## Cadmium-doped crystals: calculated density of states near the Fermi level, change in volume per atom and substitution energy

For 11 cadmium-doped crystals, we calculated the density of states near the Fermi level, change in volume per atom and substitution energy with PBEsol, using the unnamed plane-wave code, and the results are collected in the table below.

```
crystal	crystal structure	defect	DOS within 0.4 eV of the Fermi level (states/eV per atom)	change in volume (%)	substitution energy (eV)
Ti3AlC	Pm-3m	Cd-doped, cell of 35 atoms	0.6	0.471	0.51
ZrAg5	P4/mmm	Cd-doped, cell of 24 atoms	0.5	0.579	-0.18
InRh	CsCl type	Cd-doped, cell of 32 atoms	0.5	-0.189	0.19
VO2	P4_2/mnm	Cd-doped, cell of 24 atoms	0.4	5.809	4.32
AlAgTe2	Pm	Cd-doped, cell of 32 atoms	0.4	0.817	-0.39
Al3Ni	Cmmm	Cd-doped, cell of 32 atoms	0.4	1.325	0.93
CuAu5Sn6	C2/m	Cd-doped, cell of 36 atoms	0.4	0.859	0.59
CuAu	P4/mmm	Cd-doped, cell of 32 atoms	0.3	0.397	0.11
MgAl2Cu	Cmcm	Cd-doped, cell of 48 atoms	0.3	0.159	0.61
AlIr	CsCl type	Cd-doped, cell of 32 atoms	0.2	1.300	2.33
MoB4	Immm	Cd-doped, cell of 25 atoms	0.2	6.637	4.09
```

There is a broad tendency for the substitution energy to be higher in crystals whose change in volume per atom is larger. The trend does not hold for Cd-doped AlAgTe2 and Cd-doped MgAl2Cu. Although the change in volume per atom of Cd-doped AlAgTe2, 0.817 %, is larger than that of Cd-doped MgAl2Cu, 0.159 %, its substitution energy is lower, at −0.39 eV against 0.61 eV. The change in volume per atom ranges from −0.189 % for Cd-doped InRh up to 6.637 % for Cd-doped MoB4.

The defect energies are for neutral defects, where atoms are exchanged with the pure elements.